Point defects in crystals that contain aluminium: distance to the site's neighbours and change in volume per atom

The table below lists the distance to the site's neighbours and change in volume per atom of 14 point defects in crystals that contain aluminium, as calculated with PET-OMAD-S+D3(BJ) in UPET 0.3.1.

\begin{tabular}{lrrrr}
\hline
crystal & crystal structure & defect & mean distance to neighbours (Å) & change in volume (\%) \\
\hline
AlAgO2 & P6\_3/mmc & 25\% As & 2.12 & 5.622 \\
Al4Se3S & R3m & Ga-doped, cell of 32 atoms & 2.46 & -0.066 \\
AlAs & wurtzite & 25\% Zn & 2.43 & -0.819 \\
Al2GaInP4 & P-4m2 & 12.5\% Bi & 2.61 & 5.159 \\
Al5GaSb6 & Cm & 5.56\% Te & 2.71 & 0.073 \\
Al2Ga3SbAs4 & R3m & C-doped, cell of 30 atoms & 2.02 & -4.094 \\
Al6InSb7 & R3m & 14.3\% Si & 2.49 & -3.266 \\
Al4SbAs2P & Pm & 12.5\% Ge & 2.42 & 0.352 \\
Al2Te3 & R3 & 25\% Mg & 2.81 & -0.967 \\
AlInAs2 & P-4m2 & 12.5\% Cd, +2.4\% biaxial strain in the (001) plane & 2.60 & -0.037 \\
ScAlIn2N4 & Pm & 25\% O & 2.15 & 1.304 \\
AlGa2As2P & Imm2 & Sb-doped, cell of 30 atoms & 2.57 & 1.479 \\
GaAlSb2 & P3m1 & Si-doped, cell of 36 atoms & 2.40 & -1.369 \\
Sc7AlN8 & C2/m & S-doped, cell of 32 atoms & 2.37 & 3.152 \\
\hline
\end{tabular}

The change in volume per atom ranges from -4.094 % for C-doped Al2Ga3SbAs4 to 5.622 % for AlAgO2 with 25% As. The table offers no clear connection between the change in volume per atom of a crystal and its distance to the site's neighbours. Of the crystals in the table, 5 contain antimony. Their mean change in volume per atom is -1.661 %, while that of the remaining crystals is 1.647 %.